Here we look at 12 sheets that contain zirconium. For each one, the table gives the mean nearest-neighbour distance and energy above the bulk, calculated with PET-OMat-S+D3(BJ) using UPET.

```
crystal,form,mean nearest-neighbour distance (Å),energy above the bulk (J/m²)
ZrHf2SeS5,single layer,2.55,0.41
Zr2Se3S3,single layer,2.42,0.39
ZrHfSe4,single layer,2.68,0.44
ZrHfS6,single layer,2.33,0.38
ZrHfN2Cl2,single layer,2.32,0.28
ZrHfSe3S,single layer,2.61,0.42
ZrPI,2 layers,2.70,0.50
Zr2Se3S,single layer,2.62,0.43
ZrSn2S6,single layer,2.57,0.33
ZrCl2,3 layers,2.60,0.33
ZrS2,4 layers,2.56,0.44
ZrHf3Se8,single layer,2.67,0.43
```

There is a tendency here: a higher energy above the bulk usually goes along with a larger mean nearest-neighbour distance. The trend is not followed by ZrHf2SeS5 and ZrCl2. The energy above the bulk of ZrHf2SeS5 is higher (0.41 J/m², against 0.33 J/m² for ZrCl2), while the mean nearest-neighbour distance of ZrHf2SeS5, at 2.55 Å, is smaller than the 2.60 Å of ZrCl2.